The table below lists the mean nearest-neighbour distance and density of states near the Fermi level of 13 single layers, calculated with PBE in VASP.

```
crystal      mean nearest-neighbour distance (Å)  DOS within 0.2 eV of the Fermi level (states/eV per atom)
PtWTe4                                      2.74                                                       0.78
TaBiSe2O2                                   2.37                                                       0.24
PtMoTe4                                     2.70                                                       0.66
ReWTe4                                      2.71                                                       0.34
MnGaBiTe4                                   2.87                                                       0.37
MgSiS3                                      2.37                                                       0.33
TaSnSe4                                     2.63                                                       0.45
NbBrN                                       2.29                                                       1.41
TiWTe4                                      2.76                                                       0.72
Mn2BiPS6                                    2.29                                                       0.36
InAsTe2S                                    2.78                                                       0.12
HfBiCl                                      2.79                                                       0.59
Hf2TiTe3Se3                                 2.70                                                       0.25
```

With 1.41 states/eV per atom, the density of states near the Fermi level of NbBrN is the highest in the table. That of InAsTe2S, 0.12 states/eV per atom, is the lowest. The values in the table reveal no clear connection between mean nearest-neighbour distance and density of states near the Fermi level.